Comparing crystals that contain platinum by longitudinal speed of sound and Poisson's ratio

Below are 12 crystals that contain platinum with their longitudinal speed of sound and Poisson's ratio, as calculated in SIESTA 5.4.2 with PBE.

| crystal | longitudinal speed of sound (km/s) | Poisson's ratio |
|---|---|---|
| Cs2PtI6 (Fm-3m) | 2.03 | 0.297 |
| Cs2PtCl6 (Fm-3m) | 2.63 | 0.278 |
| Li2PtH4 (I4/mmm) | 3.14 | 0.275 |
| PtSn2 (fluorite) | 3.41 | 0.390 |
| AgPt (P4/mmm) | 3.46 | 0.414 |
| Mg2Pt (antifluorite) | 3.95 | 0.335 |
| InPt3 (Cu3Au type) | 3.95 | 0.354 |
| PtSb2 (Pa-3) | 4.25 | 0.280 |
| HfPtGe (half-Heusler) | 4.33 | 0.334 |
| ZrPtSn (half-Heusler) | 4.62 | 0.300 |
| PtIr3 (Cu3Au type) | 4.91 | 0.285 |
| Ni3Pt (Cu3Au type) | 4.94 | 0.306 |

There is no clear pattern linking the longitudinal speed of sound to the Poisson's ratio in this table.